## Crystals that contain sulfur, mean nearest-neighbour distance, density and band gap

For 10 crystals that contain sulfur I calculated the mean nearest-neighbour distance, density and band gap with r2SCAN, running the calculations in VASP. The table lists the results. The mean atomic mass is not a result of the calculations. It follows directly from each formula.

| crystal | mean nearest-neighbour distance (Å) | density (g/cm³) | mean atomic mass (u) | band gap (eV) |
|---|---|---|---|---|
| MnS (wurtzite) | 2.4441 | 3.21 | 43.5 | 0.901 |
| Zn3BeS4 (P3m1) | 2.2473 | 3.78 | 41.7 | 3.218 |
| ZnS (P6_3/mmc) | 2.2788 | 4.08 | 48.7 | 1.942 |
| BaSnS3 (P4mm) | 2.6091 | 4.19 | 70.4 | 0.000 |
| MgZn3Sb2S (P4/mmm) | 2.6645 | 4.91 | 70.9 | 0.000 |
| ZnBeHgS3 (P3m1) | 2.2442 | 5.22 | 61.9 | 1.321 |
| InCuSeS (P-4) | 2.3910 | 5.26 | 72.3 | 0.234 |
| ZnCuTeS (R3m) | 2.3530 | 5.41 | 72.1 | 0.000 |
| TaS (NiAs type) | 2.5163 | 11.53 | 106.5 | 0.000 |
| Ta2CS (P6_3/mmc) | 2.3041 | 12.29 | 101.5 | 0.000 |

I split the table into the 5 crystals that contain zinc and the others. The mean band gap is 1.296 eV for the first group and 0.227 eV for the second. The band gap and the mean atomic mass tend to run against each other: where the band gap is larger, the mean atomic mass is mostly lower. InCuSeS has a larger band gap than BaSnS3 (0.234 eV against 0.000 eV), yet its mean atomic mass is higher (72.3 u against 70.4 u).